Crystals that contain indium: elastic constant C33, transverse speed of sound and elastic constant C13

This section reports calculated elastic constant C33, transverse speed of sound and elastic constant C13 for 8 crystals that contain indium. All values come from PBE calculations carried out in Quantum ESPRESSO. These results do not establish that all the crystals listed can be made, and some of them exist only on paper.

| crystal | structure | C33 (GPa) | transverse speed of sound (km/s) | C13 (GPa) |
|---|---|---|---|---|
| InBN2 | P-4m2 | 405.6 | 4.2 | 140.30 |
| AlIn2AsP2 | P3m1 | 123.0 | 2.8 | 32.94 |
| AlGaIn2O6 | P-6m2 | 275.8 | 3.6 | 122.77 |
| GaInCdSe4 | I-4 | 43.0 | 1.8 | 21.86 |
| ScInN2 | R3m | 215.9 | 3.0 | 77.24 |
| ZnIn2Se4 | I-4 | 44.4 | 1.8 | 21.43 |
| In3SbP2 | I-4m2 | 72.2 | 2.3 | 38.51 |
| YSc2InN4 | P4/mmm | 316.2 | 4.5 | 113.45 |

A mean transverse speed of sound of 3.9 km/s is found for the 3 crystals that contain nitrogen, and one of 2.5 km/s for those that do not. Crystals with a higher elastic constant C33 tend, on the whole, to have a higher transverse speed of sound as well. InBN2 and YSc2InN4 illustrate an exception: the elastic constant C33 of InBN2 (405.6 GPa) is higher than that of YSc2InN4 (316.2 GPa), but the transverse speed of sound of InBN2 (4.2 km/s) is lower than that of YSc2InN4 (4.5 km/s).